Here we look at 9 point defects in crystals that contain ruthenium. For each one, the table gives the distance to the site's neighbours and maximum atomic spin moment as calculated with PBE using the unnamed code.

| crystal | crystal structure | defect | mean distance to neighbours (Å) | max. spin moment of an atom (μB) |
|---|---|---|---|---|
| Co3RuSi4 | R3 | Zn-doped, cell of 32 atoms | 2.6381 | 0.000 |
| Co3RuSi3Ge | R3 | Pt-doped, cell of 32 atoms | 2.6609 | 0.220 |
| BaSrRu2O6 | Amm2 | Cl-doped, cell of 30 atoms | 2.2746 | 0.598 |
| Ru2SiGe | P2_1 | Co-doped, cell of 32 atoms | 2.7172 | 0.810 |
| RuS2 | Pnnm | Co-doped, cell of 24 atoms | 2.3260 | 0.833 |
| Au4Ru | R-3m | 14.3% Pt, +1.5% biaxial strain in the (0001) plane | 2.9336 | 0.931 |
| ZrRuO4 | Cmmm | Nb-doped, cell of 24 atoms | 2.0044 | 1.006 |
| RuP2 | Pnnm | Mn-doped, cell of 24 atoms | 2.3281 | 1.008 |
| NiRu3 | P-6m2 | Mn-doped, +1% biaxial strain in the (0001) plane, cell of 36 atoms | 2.6672 | 2.829 |

A first guess might be that maximum atomic spin moment and distance to the site's neighbours go together, but in this table they show no clear relation.